## Calculated lattice parameter a and minimum direct gap for crystals of space group I-42d that contain arsenic

HSE06 calculations in VASP gave the lattice parameter a and minimum direct gap listed here for 7 crystals of space group I-42d that contain arsenic.

```
crystal	a (Å)	minimum direct gap (eV)
SrSiAs2	7.08	1.75
CaSiAs2	6.82	2.12
CdGeAs2	5.98	0.48
MgGeAs2	5.95	1.54
MgSiAs2	5.91	1.84
ZnSiAs2	5.62	1.82
CuAsN2	4.63	1.66
```

The lattice parameter a ranges from 4.63 Å for CuAsN2 to 7.08 Å for SrSiAs2. Across these crystals, lattice parameter a and minimum direct gap do not follow each other in any clear way.